For 19 point defects in crystals that contain hafnium, the table gives the defect formation energy and outward shift of the neighbours as calculated with PET-OMat-S+D3(BJ) in UPET.

```
crystal        crystal structure                                             defect  defect formation energy (eV)  mean outward shift of neighbours (Å)
ZrHf3Se8                   P-3m1         Hf vacancy (site 1 of 2), cell of 35 atoms                           7.1                                -0.112
HfTiO4                      Pmma                Ti-on-Hf antisite, cell of 24 atoms                           1.1                                -0.108
ZrHfSe2S2                  P-3m1                Zr-on-Hf antisite, cell of 24 atoms                           0.0                                 0.017
Zr2Hf2SnS10                P-3m1                Sn-on-Zr antisite, cell of 45 atoms                           4.0                                 0.021
SrHfCu10                  P6/mmm         Cu vacancy (site 3 of 3), cell of 35 atoms                           0.5                                 0.032
HfSiGe2Sn4O16               Fmmm         Sn vacancy (site 1 of 2), cell of 23 atoms                          11.1                                 0.043
Hf4TeSe6S                     Pm         Se vacancy (site 1 of 6), cell of 23 atoms                           3.7                                 0.060
Hf2SnS6                    P-3m1   Sn-on-S antisite (site 3 of 3), cell of 36 atoms                           3.8                                 0.112
HfZn2SnO6                     R3                       Hf vacancy, cell of 39 atoms                          16.1                                 0.131
Hf2Sn2SeS7                    Cm          S vacancy (site 3 of 5), cell of 23 atoms                           2.3                                 0.135
HfTi3O8                       P2         Ti vacancy (site 1 of 3), cell of 23 atoms                          15.3                                 0.174
Zr2Hf3SeS9                    Cm          S vacancy (site 7 of 9), cell of 29 atoms                           3.6                                 0.229
ZrHf2Se2S4                  C2/m                       Se vacancy, cell of 26 atoms                           3.0                                 0.254
Mg2HfGeO6                     R3                       Ge vacancy, cell of 39 atoms                          10.5                                 0.258
ZrHfSi2O8                    I-4  Hf-on-Si antisite (site 2 of 2), cell of 24 atoms                          -1.0                                 0.265
Hf3Se5S                     P3m1         Se vacancy (site 3 of 5), cell of 62 atoms                           3.0                                 0.323
HfCl4                       P2/c         Cl vacancy (2-fold site), cell of 29 atoms                           3.7                                 0.327
Hf3TiS8                     P2/m          S vacancy (site 2 of 3), cell of 23 atoms                           2.8                                 0.348
HfS2                           –                 S vacancy, sheet, cell of 35 atoms                           3.4                                 0.368
```

With 16.1 eV, the Hf vacancy in HfZn2SnO6 has the highest defect formation energy of all, while the defect formation energy of the Hf-on-Si antisite in ZrHfSi2O8, -1.0 eV, is the lowest in the table. Between outward shift of the neighbours and defect formation energy, the values in the table reveal no clear connection.

The defect energies apply to neutral defects, with atoms exchanged with the pure elements.